For this comparison I took 9 crystals of space group F-43m and calculated their density of states near the Fermi level and Fermi velocity with PBE, using Elk. The geometries were relaxed beforehand, using PBEsol. I include the mean atomic mass for reference. It depends only on the formula.

```
crystal   DOS within 0.2 eV of the Fermi level (states/eV per atom)  mean Fermi velocity (×10⁵ m/s)  mean atomic mass (u)
Li2AuGe                                                       0.255                            9.77                  70.9
Li2GaRh                                                       0.326                            7.86                  46.6
Li2AlRu                                                       0.380                            5.76                  35.5
TiAlAgPd                                                      0.546                            2.41                  72.3
TiGaAgPd                                                      0.575                            3.08                  83.0
TiInAgPd                                                      0.601                            3.13                  94.2
LaYMgOs                                                       0.724                            4.32                 110.6
MnNiRhGe                                                      0.790                            3.54                  72.3
Mn2NiSi                                                       0.929                            1.42                  49.2
```

Crystals with a higher density of states near the Fermi level mostly turn out to have a lower Fermi velocity. The tendency does not hold for LaYMgOs compared with TiAlAgPd. Although the density of states near the Fermi level of LaYMgOs is higher (0.724 states/eV per atom against 0.546 states/eV per atom), its Fermi velocity, 4.32 ×10⁵ m/s, is higher than the 2.41 ×10⁵ m/s of TiAlAgPd. If I separate the 3 crystals that contain lithium from the others, their mean density of states near the Fermi level comes to 0.320 states/eV per atom, compared with 0.694 states/eV per atom.

Whether each of these crystals can be made is not something these calculations reveal, and some of them are known only on paper.